Here are 12 films with (10-10) faces. Their mean nearest-neighbour distance and surface energy were calculated with MACE-MPA-0 in MACE 0.3.16.

```
crystal          crystal structure    film  mean nearest-neighbour distance (Å)  surface energy (J/m²)
LiAlO2(10-10)                 R-3m   8.2 Å                                 1.89                  3.131
Ti3Al2Mo(10-10)              P-3m1  11.6 Å                                 2.67                  1.978
Al5Mo(10-10)                P6_322  12.7 Å                                 2.69                  1.935
Hf(10-10)                      hcp  11.1 Å                                 3.06                  1.833
NbN(10-10)               NiAs type   7.7 Å                                 2.17                  1.740
FeGe(10-10)                 P6/mmm   9.9 Å                                 2.45                  1.599
NiPd(10-10)                  P-3m1   9.2 Å                                 2.49                  1.448
CoNi2Si6(10-10)              P-3m1  13.0 Å                                 2.30                  1.428
MgO(10-10)                P6_3/mmc   9.1 Å                                 2.00                  1.028
YMgAg(10-10)                 P-62m  19.6 Å                                 2.94                  0.973
PtTe2(10-10)             CdI2 type  10.5 Å                                 2.68                  0.486
WP(10-10)                 wurtzite   7.8 Å                                 2.37                  0.171
```

There is no clear relation between the surface energy and the mean nearest-neighbour distance in this table. Split the table: the 3 crystals that contain aluminium average 2.348 J/m² in surface energy, the others 1.190 J/m². The surface energy ranges from 0.171 J/m² for WP(10-10) to 3.131 J/m² for LiAlO2(10-10).